For 10 crystals of space group Cmcm, the formation energy and volume per atom were calculated with SevenNet-l3i5 in SevenNet, and the table gathers the results. Unlike the other columns, the mean atomic mass comes straight from the formula rather than from the calculations.

```
crystal      formation energy (eV/atom)  volume per atom (Å³)  mean atomic mass (u)
ZrHf2C3                         -0.9533                 12.78                 80.71
Fe2Ni                           -0.0524                 11.58                 56.79
LiNbO3                          -2.3712                 14.80                 29.57
Ti2Co2MoSi3                     -0.7722                 13.31                 49.23
V3N5                            -0.5930                 10.69                 27.86
TiSi2                           -0.5785                 14.31                 34.68
Nb3N5                           -0.8100                 13.29                 43.59
YAlSi                           -0.6447                 19.71                 47.99
Ta3N5                           -1.0951                 13.04                 76.61
K2AgSb                          -0.4337                 35.30                 76.96
```

Across the table, volumes per atom run from 10.69 Å³ for V3N5 to 35.30 Å³ for K2AgSb. Set against each other, the volumes per atom and mean atomic masses of these crystals scatter without a clear pattern.

No simple trend in volume per atom appears down the group: V3N5 10.69 Å³, Nb3N5 13.29 Å³, Ta3N5 13.04 Å³. The volume per atom of Nb3N5 is 13.29 Å³, almost that of Ta3N5, 13.04 Å³. Their mean atomic masses, 43.59 u and 76.61 u, are clearly apart.